## Maximum gap near the Fermi level and maximum atomic spin moment for a set of point defects in crystals that contain germanium

This table holds the maximum gap near the Fermi level and maximum atomic spin moment that I calculated for 14 point defects in crystals that contain germanium. The calculations were done with r2SCAN in VASP. The crystal structures were relaxed beforehand with PBE.

| crystal | crystal structure | defect | max. gap near the Fermi level (eV) | max. spin moment of an atom (μB) |
|---|---|---|---|---|
| Si6GeC5 | P31m | H interstitial, cell of 37 atoms | 0.649 | 0.15 |
| Mg2SiGeN4 | Pc | Bi-doped, cell of 32 atoms | 1.417 | 0.24 |
| SiGeSe2S2 | C2 | Br-doped, cell of 36 atoms | 0.690 | 0.24 |
| Mg2GeSnO6 | R3 | Mg vacancy (site 1 of 2), cell of 39 atoms | 3.253 | 0.32 |
| Be2SiGeAs4 | I-4 | As vacancy, cell of 31 atoms | 0.266 | 0.15 |
| SiGeO4 | P2/c | Ge vacancy, cell of 23 atoms | 2.756 | 0.53 |
| GeO2 | P3_121 | Ge vacancy, cell of 26 atoms | 1.072 | 0.85 |
| Ge3N4 | Fd-3m | 6.25% C | 1.328 | 0.26 |
| Mg2TiGeO6 | R3 | Mg-on-Ti antisite, cell of 40 atoms | 3.590 | 0.20 |
| Ge2AsP | – | 16.7% Si, sheet | 0.854 | 0.23 |
| Si2GeO6 | C2 | Al-doped, cell of 36 atoms | 4.872 | 0.19 |
| HfGeO4 | Cmmm | 25% N | 0.453 | 0.58 |
| Si2GeN4 | Pm | S-doped, cell of 28 atoms | 1.356 | 0.25 |
| GeSiC2 | R3m | C vacancy (next to 3 Ge and 1 Si), cell of 27 atoms | 1.601 | 0.20 |

The maximum gap near the Fermi level and the maximum atomic spin moment do not appear to be related in any clear way here. The 6 crystals that contain oxygen have a mean maximum atomic spin moment of 0.45 μB. The others have a mean of 0.21 μB.